**Elastic constant C12 and mean nearest-neighbour distance of crystals of space group P6_3mc**

Below, 8 crystals of space group P6_3mc are listed together with their elastic constant C12 and mean nearest-neighbour distance. All values were obtained from calculations with PET-OMat-S in UPET 0.3.1.

```
crystal  C12 (GPa)  mean nearest-neighbour distance (Å)
MoSi2C3      144.7                               1.9138
MoGe2C3      119.0                               1.9966
CdCu2O3       97.8                               2.0016
Zn2CdO3       85.3                               2.0266
TaCrAlC       85.1                               2.2127
ZnBeS2        50.1                               2.1763
Ga2InP3       43.7                               2.4160
Ga4SbP3       41.5                               2.4285
```

The highest elastic constant C12 in the table is found for MoSi2C3 (144.7 GPa), the lowest for Ga4SbP3 (41.5 GPa). Crystals with a larger mean nearest-neighbour distance tend to have a lower elastic constant C12. One departure is seen for TaCrAlC, whose mean nearest-neighbour distance of 2.2127 Å is larger than the 2.1763 Å of ZnBeS2, while its elastic constant C12 of 85.1 GPa is higher than the 50.1 GPa of ZnBeS2.